### Computed band gap and effective electron mass for crystals of four elements

For 9 crystals of four elements, we calculated the band gap and effective electron mass. The calculations used LAK and were carried out in VASP. The crystal structures were relaxed beforehand with LDA. The mean atomic mass comes from the formula alone, not from the calculations.

| crystal | band gap (eV) | mean atomic mass (u) | electron mass (mₑ) |
|---|---|---|---|
| Al3Ga3Sb5P (P3m1) | 0.6 | 77.49 | 0.2 |
| Li4Zn4As3P (P-43m) | 1.6 | 45.42 | 0.3 |
| HfSi2Ge3N8 (C2) | 2.8 | 40.33 | 0.4 |
| LiLaSn2O6 (Pmm2) | 2.9 | 47.93 | 0.3 |
| Ba2ZrTiO6 (P4/mmm) | 3.0 | 50.97 | 0.6 |
| KLaSn2O6 (P4/mmm) | 3.0 | 51.14 | 0.3 |
| SrCaZr2O6 (Imm2) | 4.5 | 40.61 | 0.8 |
| BaSrHf2O6 (P4/mmm) | 4.6 | 67.79 | 0.5 |
| Sc2AlGaO6 (Cm) | 4.9 | 28.26 | 1.6 |

The effective electron mass is largest for Sc2AlGaO6 (1.6 mₑ) and smallest for Al3Ga3Sb5P (0.2 mₑ). As a rule, the band gap is larger where the effective electron mass is larger. HfSi2Ge3N8 and KLaSn2O6 break the pattern. The effective electron mass of HfSi2Ge3N8, 0.4 mₑ, is larger than the 0.3 mₑ of KLaSn2O6. Even so, its band gap is smaller: 2.8 eV against 3.0 eV.